Values of shear modulus and bulk modulus for crystals that contain platinum

Calculated shear modulus and bulk modulus are given here for 9 crystals that contain platinum. The method is PET-OMat-S, and the program is UPET 0.3.1.

| crystal | structure | shear modulus (GPa) | bulk modulus (GPa) |
|---|---|---|---|
| Ni6PdPt | P4/mmm | 84.5 | 196.6 |
| MnFeNi4Pt2 | Pmm2 | 91.3 | 179.9 |
| NiPt3Si4 | Cm | 65.1 | 170.4 |
| Fe4NiCu2Pt | Amm2 | 65.9 | 164.0 |
| Ti2VPt | Heusler | 51.2 | 154.7 |
| Mn5Ni2Pt3 | P4/mmm | 61.2 | 147.4 |
| Al6NiPt3 | P3m1 | 74.0 | 145.0 |
| PdPtSi4 | R-3m | 30.1 | 138.9 |
| Al6Co2Pt | Immm | 35.1 | 119.0 |

The table shows a tendency. As the bulk modulus grows, the shear modulus mostly grows as well. One exception is NiPt3Si4. Its bulk modulus of 170.4 GPa exceeds the 145.0 GPa of Al6NiPt3. Its shear modulus, 65.1 GPa, is nevertheless lower than the 74.0 GPa of Al6NiPt3. Of the crystals in the table, MnFeNi4Pt2 has the highest shear modulus, at 91.3 GPa. The lowest shear modulus belongs to PdPtSi4, at 30.1 GPa.